# Calculated density and volume per atom for crystals that contain tin

For 8 crystals that contain tin, the density and volume per atom were calculated with MS2, using GPAW. The results are given in the following table.

```
crystal              structure  density (g/cm³)  volume per atom (Å³)
MnCu2SnS4                I-42m            4.372                20.364
PbSnS2                    R-3m            6.437                25.154
SiSnC2                   P-4m2            5.504                12.883
Ge5Sn                     P3m1            5.400                24.694
SnSe                 rock salt            6.166                26.617
BaSnO3        cubic perovskite            7.151                14.119
Sn2Pb2TeSe2S            P4/mmm            7.133                28.209
Pt3Sn               Cu3Au type           18.332                15.942
```

Of all entries, Sn2Pb2TeSe2S has the largest volume per atom (28.209 Å³) and SiSnC2 the smallest (12.883 Å³). In this table the density and the volume per atom show no clear relation. Density is the mean atomic mass divided by the volume per atom. With the mass in u and the volume in Å³, multiplying by 1.6605 gives the density in g/cm³.